We calculated the effective hole mass, effective electron mass and density of 15 crystals that contain gallium with PBEsol in ABINIT, and the table collects the results. The mean atomic mass was obtained from the chemical formula rather than from the calculations.

| crystal | hole mass (mₑ) | electron mass (mₑ) | density (g/cm³) | mean atomic mass (u) |
|---|---|---|---|---|
| YGa5N6 (P-3m1) | 0.994 | 0.25 | 7.1 | 43.46 |
| GaInO3 (R-3) | 1.715 | 0.18 | 6.9 | 46.51 |
| Ga2O3 (R-3c) | 1.373 | 0.23 | 6.4 | 37.49 |
| ScGaIn2O6 (R3) | 2.003 | 0.28 | 6.3 | 44.03 |
| Al2GaInO6 (P-3m1) | 1.451 | 0.28 | 5.4 | 33.45 |
| Al2GaN3 (I4/mmm) | 0.736 | 0.46 | 5.3 | 27.62 |
| AlGa2N3 (P3m1) | 0.461 | 0.20 | 5.2 | 34.74 |
| GaBSbP (P3m1) | 0.234 | 0.32 | 5.1 | 58.32 |
| YAlGaN3 (P2_1) | 1.347 | 0.63 | 4.9 | 37.94 |
| Ga2AsP (P3m1) | 0.162 | 0.15 | 4.8 | 61.34 |
| GaInP2 (P-4m2) | 0.163 | 0.08 | 4.5 | 61.62 |
| GaInP2 (P3m1) | 0.188 | 0.09 | 4.5 | 61.62 |
| GaInP2 (R3m) | 0.157 | 0.08 | 4.5 | 61.62 |
| GaBPN (P3m1) | 0.391 | 0.23 | 4.4 | 31.38 |
| Al3Ga2InAs3P3 (Cm) | 0.213 | 0.11 | 4.0 | 54.41 |

A higher density tends to go with a larger effective hole mass in this table. The tendency does not hold for Ga2AsP and GaBPN. Although Ga2AsP has the higher density, 4.8 g/cm³ compared with 4.4 g/cm³, its effective hole mass of 0.162 mₑ is smaller than the 0.391 mₑ of GaBPN. Of all entries, YGa5N6 has the highest density (7.1 g/cm³) and Al3Ga2InAs3P3 has the lowest (4.0 g/cm³).

Some of the crystals here exist only on paper. Calculations of this type do not decide whether they can be made.